We start from a table of 8 crystals of space group R3m. The columns give the formation energy and elastic constant C33, which were obtained from rVV10 calculations run in the unnamed code.

```
crystal      formation energy (eV/atom)  C33 (GPa)
GeSb2S4                           -0.35         43
TeCO                              -0.19         43
Sb2TeSe2                          -0.22         45
GaInSe2                           -0.50         38
Ge4SeS3                           -0.37         38
GeSb2Te2Se2                       -0.18         49
ReTeS                             -0.01         55
In2TeSe                           -0.37         37
```

The highest formation energy in the table belongs to ReTeS (-0.01 eV/atom). The lowest belongs to GaInSe2 (-0.50 eV/atom). In most rows, the formation energy is higher when the elastic constant C33 is higher. This is a tendency rather than a strict rule. An exception appears with GaInSe2 and In2TeSe. Although GaInSe2 has the higher elastic constant C33 (38 GPa against 37 GPa), its formation energy of -0.50 eV/atom is lower than the -0.37 eV/atom of In2TeSe. The mean formation energy is -0.19 eV/atom for the 5 crystals that contain tellurium and -0.41 eV/atom for those that do not.